The table listed the minimum optical phonon frequency, volume per atom, Poisson's ratio and density of 9 crystals of two elements, calculated with PET-OMAD-S in UPET.

```
crystal              min. optical phonon at Γ (cm⁻¹)  volume per atom (Å³)  Poisson's ratio  density (g/cm³)
Al3Sn (C2/m)                                    34.2                  19.2            0.416            4.312
PdSi2 (fluorite)                               252.9                  15.9            0.480            5.669
In4Au (Ccce)                                    24.2                  24.1            0.438            9.049
LuNi2 (cubic Laves)                            107.0                  14.2            0.312           11.411
CaBr2 (Pnnm)                                    35.3                  31.9            0.288            3.464
Li3Ge (Fm-3m)                                  221.5                  14.7            0.234            2.638
HfAl3 (Cu3Au type)                             184.0                  16.7            0.308            6.455
LiPd (WC type)                                 188.9                  13.5            0.307            6.982
HfPt2 (I4/mmm)                                  94.3                  16.8            0.370           18.749
```

No crystal in the table exceeded PdSi2 in minimum optical phonon frequency, which came to 252.9 cm⁻¹, and none fell below In4Au, at 24.2 cm⁻¹. The crystals with the larger volume per atom generally had the lower minimum optical phonon frequency. Compared with LuNi2, PdSi2 had a larger volume per atom, 15.9 Å³ against 14.2 Å³, but a higher minimum optical phonon frequency, 252.9 cm⁻¹ against 107.0 cm⁻¹, contrary to the tendency.